For 7 crystals of space group P4/mmm, the Poisson's ratio, longitudinal speed of sound and volume per atom were calculated with r2SCAN using the unnamed plane-wave code, and the results are given below.

| crystal | Poisson's ratio | longitudinal speed of sound (km/s) | volume per atom (Å³) |
|---|---|---|---|
| Y2BiSb | 0.24 | 4.04 | 30.7 |
| MgZr2As3Cl | 0.26 | 5.50 | 22.2 |
| Li2MgHg | 0.26 | 3.33 | 18.6 |
| TaAlPt2 | 0.38 | 4.40 | 15.2 |
| CaHf2PbO6 | 0.28 | 5.96 | 13.9 |
| Nb4CN3 | 0.28 | 8.10 | 10.9 |
| GaAlN2 | 0.20 | 9.41 | 8.8 |

The volume per atom and the longitudinal speed of sound tend to move in opposite directions: a larger volume per atom usually goes with a lower longitudinal speed of sound. An exception is Y2BiSb, whose volume per atom of 30.7 Å³ is larger than that of Li2MgHg (18.6 Å³), while its longitudinal speed of sound, 4.04 km/s, is higher than that of Li2MgHg, 3.33 km/s. Among these crystals, the volume per atom is largest for Y2BiSb (30.7 Å³) and smallest for GaAlN2 (8.8 Å³).